**Distance to the site's neighbours, change in volume per atom and maximum gap near the Fermi level computed for a set of point defects in crystals that contain zinc**

This table records the distance to the site's neighbours, change in volume per atom and maximum gap near the Fermi level obtained for 8 point defects in crystals that contain zinc. All values were calculated with LDA in VASP.

```
crystal     crystal structure                                                              defect  mean distance to neighbours (Å)  change in volume (%)  max. gap near the Fermi level (eV)
MgZn2S3                  P3m1  Sn-doped, +1% biaxial strain in the (0001) plane, cell of 24 atoms                           2.7016                  3.20                                 1.0
MgZnSe2                   R3m                                          Bi-doped, cell of 28 atoms                           2.7114                  2.33                                 0.6
MgZnCd4Se6                 Pm                                          Cl-doped, cell of 24 atoms                           2.6969                  1.16                                 0.7
ZnCdSeS                  P3m1                                          In-doped, cell of 36 atoms                           2.5695                  1.07                                 0.9
Mg3ZnO4                  R-3m                                                            16.7% Al                           1.9574                  0.88                                 2.9
Mg3Zn2CdO6               P3m1                                                             4.17% N                           2.0890                  0.12                                 0.4
MgZn3O4                  Amm2                                           N-doped, cell of 32 atoms                           1.9399                  0.08                                 1.1
ZnTe              zinc blende                                          Se-doped, cell of 32 atoms                           2.4543                 -1.28                                 1.2
```

The calculated change in volume per atom was largest for Sn-doped MgZn2S3 (3.20 %) and smallest for Se-doped ZnTe (-1.28 %). As a tendency, the change in volume per atom was larger for crystals with a larger distance to the site's neighbours.

Against this tendency, the change in volume per atom of Se-doped ZnTe (-1.28 %) was smaller than that of Mg3ZnO4 with 16.7% Al (0.88 %), even though its distance to the site's neighbours was larger (2.4543 Å against 1.9574 Å). The distance to the site's neighbours of Sn-doped MgZn2S3 (2.7016 Å) was close to that of Cl-doped MgZnCd4Se6 (2.6969 Å). Their change in volume per atom, however, was clearly different, at 3.20 % and 1.16 %.